## Films with (110) faces: calculated electron affinity and band gap

I ran LDA calculations in SIESTA for 6 films with (110) faces, and the table gives the electron affinity and band gap that came out of them. The crystal structures used here had already been relaxed with PBEsol.

| crystal | crystal structure | film | electron affinity (eV) | band gap (eV) |
|---|---|---|---|---|
| GaSb(110) | zinc blende | 13.0 Å | 4.140 | 0.43 |
| AlN(110) | rock salt | 7.2 Å | 3.850 | 0.82 |
| AgI(110) | rock salt | 8.5 Å | 4.124 | 1.06 |
| Na2PS3(110) | C2/m | 16.7 Å | 2.133 | 2.68 |
| C(110) | diamond | 5.0 Å, H-capped | 0.821 | 3.02 |
| MgF2(110) | rutile | 13.1 Å | 3.416 | 5.71 |

I find the largest electron affinity for GaSb(110), 4.140 eV, and the smallest for C(110), 0.821 eV. Crystals with a larger electron affinity mostly have a smaller band gap. AgI(110) and AlN(110) go against this: with 4.124 eV against 3.850 eV, AgI(110) has the larger electron affinity, while its band gap (1.06 eV) is larger than that of AlN(110) (0.82 eV).